# Densities of states near the Fermi level of crystals of four elements

This report covers 9 crystals of four elements. Their densities of states near the Fermi level were obtained from MS2 calculations carried out with VASP. We did not relax the structures with the same method. They had been relaxed with PBEsol before these calculations. The mean atomic mass in the table is not a result of the calculations but follows directly from the formula.

```
crystal	mean atomic mass (u)	DOS within 0.2 eV of the Fermi level (states/eV per atom)
Re6SiGeC2 (P4/mmm)	124.20	0.97
Re6GePbC2 (P4/mmm)	142.11	0.96
CdRe6GeC2 (P4/mmm)	132.63	0.91
Zr2TaVSi4 (Pmm2)	65.83	0.61
FeCoNiPt (Pmmm)	92.14	0.36
FeCoNiPd (Pmmm)	69.97	0.34
Zn4CdNiAu2 (R-3m)	103.32	0.31
MnCrSeS (P3m1)	54.49	0.28
NiPdSiGe (Pm)	66.46	0.26
```

Crystals with a higher mean atomic mass tend to have a higher density of states near the Fermi level as well, though this is not a strict rule. Compare Zn4CdNiAu2 with Zr2TaVSi4. Although Zn4CdNiAu2 has a higher mean atomic mass (103.32 u versus 65.83 u), its density of states near the Fermi level is lower (0.31 states/eV per atom versus 0.61 states/eV per atom). The mean atomic mass of Zr2TaVSi4 (65.83 u) is very close to that of NiPdSiGe (66.46 u), while the density of states near the Fermi level is clearly different: 0.61 states/eV per atom for Zr2TaVSi4 and 0.26 states/eV per atom for NiPdSiGe. Sorted from the highest density of states near the Fermi level to the lowest density of states near the Fermi level, the list starts with Re6SiGeC2 at 0.97 states/eV per atom and ends with NiPdSiGe at 0.26 states/eV per atom. If we split the table into the 3 crystals that contain carbon and the rest, the mean density of states near the Fermi level comes out at 0.95 states/eV per atom and 0.36 states/eV per atom respectively.